**Computed values of surface energy, electron affinity and band gap, films with (100) faces**

The table below lists 9 films with (100) faces with their surface energy, electron affinity and band gap. All values were calculated with PBEsol in VASP.

```
crystal	crystal structure	film	surface energy (J/m²)	electron affinity (eV)	band gap (eV)
NbAlO4(100)	P2_1	9.7 Å	1.27	5.00	2.5
Al3As2P(100)	I-4m2	4.0 Å	0.71	3.82	1.9
SnSiO4(100)	I-4	10.5 Å	0.62	5.45	2.5
Sr4MgZnN4(100)	Cmmm	8.1 Å	0.53	2.97	0.2
Ba2ZrS4(100)	I4/mmm	12.3 Å	0.49	3.70	0.8
Mg2Zn3Te5(100)	Imm2	6.6 Å	0.36	3.66	1.7
LiGaSeS(100)	Pmn2_1	7.8 Å	0.31	3.82	2.1
Cd2PbS3(100)	Imm2	8.4 Å	0.30	3.34	1.8
KCuS2(100)	Cmcm	5.4 Å	0.19	3.65	0.9
```

Crystals with a larger electron affinity mostly have a larger band gap as well. This does not hold for Ba2ZrS4(100) and Cd2PbS3(100). The electron affinity of Ba2ZrS4(100) is larger (3.70 eV against 3.34 eV), but its band gap of 0.8 eV is smaller than the 1.8 eV of Cd2PbS3(100).